The values in this table were calculated, not taken from elsewhere: mean nearest-neighbour distance and density of states near the Fermi level for 16 crystals that contain gallium, from PBEsol runs in Quantum ESPRESSO.

| crystal | structure | mean nearest-neighbour distance (Å) | DOS within 0.2 eV of the Fermi level (states/eV per atom) |
|---|---|---|---|
| GaAu4Pb | R3 | 2.775 | 0.367 |
| Li2GaPTe | P4/mmm | 2.545 | 0.255 |
| GaIn2P3 | P-3m1 | 2.639 | 0.487 |
| Al2GaInSe6 | P-3m1 | 2.521 | 0.347 |
| Ga4As3N | P3m1 | 2.260 | 0.084 |
| Hf2GaRh | Pmmm | 2.830 | 0.838 |
| AlGaAsN | Cm | 2.067 | 0.159 |
| RbGaSeO | Pmm2 | 2.246 | 0.216 |
| Ga3Ru2 | P6_3/mmc | 2.462 | 0.492 |
| Ga3AsN2 | P3m1 | 2.029 | 0.143 |
| Ga2CuSnN4 | P-6m2 | 1.981 | 0.203 |
| MnGaNi2 | I4/mmm | 2.502 | 0.445 |
| GaAg | R-3m | 2.789 | 0.340 |
| GaCuSe2 | P6_3/mmc | 2.321 | 0.089 |
| Y4GaSb | R-3m | 2.960 | 0.951 |
| Mg4GaRe | F-43m | 2.805 | 0.938 |

There was a general tendency for a higher density of states near the Fermi level to go with a larger mean nearest-neighbour distance. One exception was Ga3Ru2: its density of states near the Fermi level was higher than that of GaAg (0.492 states/eV per atom against 0.340 states/eV per atom), yet its mean nearest-neighbour distance was smaller (2.462 Å against 2.789 Å). Taking only the 4 crystals that contain nitrogen, I got a mean density of states near the Fermi level of 0.147 states/eV per atom. The others gave a mean of 0.480 states/eV per atom. Of all the crystals in the table, Y4GaSb came out with the highest density of states near the Fermi level, 0.951 states/eV per atom, while Ga4As3N came out with the lowest density of states near the Fermi level, 0.084 states/eV per atom. Some of these crystals exist only on paper, and calculations like these did not tell whether all of them can be made.